The longitudinal speed of sound, transverse speed of sound, minimum direct gap and elastic constant C44 of crystals with the zinc-blende structure

This table collects calculated values of longitudinal speed of sound, transverse speed of sound, minimum direct gap and elastic constant C44 for 10 crystals with the zinc-blende structure. The calculations used AM05 as implemented in VASP.

| crystal | longitudinal speed of sound (km/s) | transverse speed of sound (km/s) | minimum direct gap (eV) | C44 (GPa) |
|---|---|---|---|---|
| CdTe | 3.175 | 1.58 | 0.69 | 20 |
| CdSe | 3.555 | 1.70 | 0.56 | 23 |
| CdS | 4.181 | 1.98 | 1.11 | 28 |
| GaAs | 4.872 | 2.87 | 0.46 | 55 |
| ZnS | 5.417 | 2.91 | 2.17 | 49 |
| BSb | 5.990 | 3.75 | 2.71 | 104 |
| BAs | 7.719 | 4.96 | 3.23 | 150 |
| BeS | 8.731 | 5.25 | 5.57 | 82 |
| AlN | 10.535 | 6.07 | 4.13 | 180 |
| SiC | 12.057 | 7.58 | 4.45 | 241 |

Among these crystals, SiC reaches the highest elastic constant C44. The crystal with the lowest elastic constant C44 is CdTe. Where the transverse speed of sound is higher, the elastic constant C44 is usually higher too.

Compare ZnS with GaAs. The transverse speed of sound is 2.91 km/s for ZnS and 2.87 km/s for GaAs. The elastic constant C44, however, is 49 GPa for ZnS and 55 GPa for GaAs, so it is lower for ZnS. The elastic constant C44 falls steadily in the series CdS 28 GPa, CdSe 23 GPa, CdTe 20 GPa, in which one element descends its group.